## Computed surface energy and mean nearest-neighbour distance of selected films that contain tellurium

Below are the surface energy and mean nearest-neighbour distance of 13 films that contain tellurium. All values were calculated with PET-MAD-S 1.6 in UPET.

| crystal | crystal structure | film | surface energy (J/m²) | mean nearest-neighbour distance (Å) |
|---|---|---|---|---|
| SnTe(001) | rock salt | 9.4 Å | 0.262 | 3.0970 |
| GaSnTe2(110) | P4/mmm | 9.1 Å | 0.263 | 2.9595 |
| Pb5Te2Se3(100) | C2/m | 12.7 Å | 0.325 | 2.9155 |
| TlBiTeSe(11-20) | R3m | 8.7 Å | 0.290 | 2.8590 |
| Cd3Hg2Te5(100) | I-4m2 | 6.9 Å | 0.273 | 2.7919 |
| CdTe(10-10) | wurtzite | 4.0 Å | 0.224 | 2.7639 |
| ReTe2(110) | Pa-3 | 9.2 Å | 1.044 | 2.6230 |
| In2TeS(100) | Pmn2_1 | 6.4 Å | 0.404 | 2.6150 |
| Zn2Cd3TeSe4(010) | Cm | 6.5 Å | 0.392 | 2.5125 |
| Zn3Te2S(010) | Cm | 12.6 Å | 0.339 | 2.4368 |
| BeTe(11-20) | wurtzite | 16.0 Å | 0.405 | 2.4191 |
| PtReTe2S2(110) | Imm2 | 10.2 Å | 0.472 | 2.4166 |
| AlInTeC(11-20) | R3m | 7.7 Å | 0.754 | 2.1525 |

Among these crystals, the mean nearest-neighbour distance is largest for SnTe(001) (3.0970 Å) and smallest for AlInTeC(11-20) (2.1525 Å). As a tendency, the surface energy decreases as the mean nearest-neighbour distance increases, so crystals with a larger mean nearest-neighbour distance mostly show a lower surface energy. Pb5Te2Se3(100) goes against this tendency: its mean nearest-neighbour distance is larger than that of CdTe(10-10) (2.9155 Å against 2.7639 Å), yet its surface energy is higher (0.325 J/m² against 0.224 J/m²). Likewise, ReTe2(110) has a larger mean nearest-neighbour distance than Zn3Te2S(010) (2.6230 Å and 2.4368 Å), while its surface energy is higher, with 1.044 J/m² compared with 0.339 J/m². With a mean nearest-neighbour distance of 2.6230 Å, ReTe2(110) is very close to In2TeS(100) (2.6150 Å), but its surface energy of 1.044 J/m² differs clearly from the 0.404 J/m² of In2TeS(100).